Overview of densities in crystals that contain arsenic

The densities shown here for 10 crystals that contain arsenic come from PBE calculations run in the unnamed code. No calculation is involved in the mean atomic mass, which is taken from the formula.

```json
[
  {"crystal": "CdGeAs2", "structure": "P-4m2", "density (g/cm³)": 5.26, "mean atomic mass (u)": 83.7},
  {"crystal": "Al5InAs6", "structure": "R3", "density (g/cm³)": 3.97, "mean atomic mass (u)": 58.3},
  {"crystal": "As2Se", "structure": "I4/mmm", "density (g/cm³)": 5.32, "mean atomic mass (u)": 76.3},
  {"crystal": "GaAs3", "structure": "P3m1", "density (g/cm³)": 5.33, "mean atomic mass (u)": 73.6},
  {"crystal": "GeAs5", "structure": "P6/mmm", "density (g/cm³)": 3.74, "mean atomic mass (u)": 74.5},
  {"crystal": "AsHF", "structure": "Pmmm", "density (g/cm³)": 3.13, "mean atomic mass (u)": 31.6},
  {"crystal": "Sc4As3", "structure": "I-43d", "density (g/cm³)": 4.91, "mean atomic mass (u)": 57.8},
  {"crystal": "In3SbAs2", "structure": "Pmmm", "density (g/cm³)": 6.50, "mean atomic mass (u)": 102.7},
  {"crystal": "AsTe2", "structure": "R-3m", "density (g/cm³)": 6.39, "mean atomic mass (u)": 110.0},
  {"crystal": "B2As", "structure": "C2/m", "density (g/cm³)": 4.44, "mean atomic mass (u)": 32.2}
]
```

- Crystals with a higher mean atomic mass mostly have a higher density as well.
- Compared with Sc4As3, GeAs5 has the higher mean atomic mass (74.5 u against 57.8 u), yet its density, at 3.74 g/cm³ against 4.91 g/cm³, is lower.
- Density is the mean atomic mass divided by the volume per atom. For GeAs5, a volume per atom of 33.1 Å³ against 19.5 Å³ for Sc4As3 more than offsets its heavier atoms, which is why GeAs5 is the less dense crystal.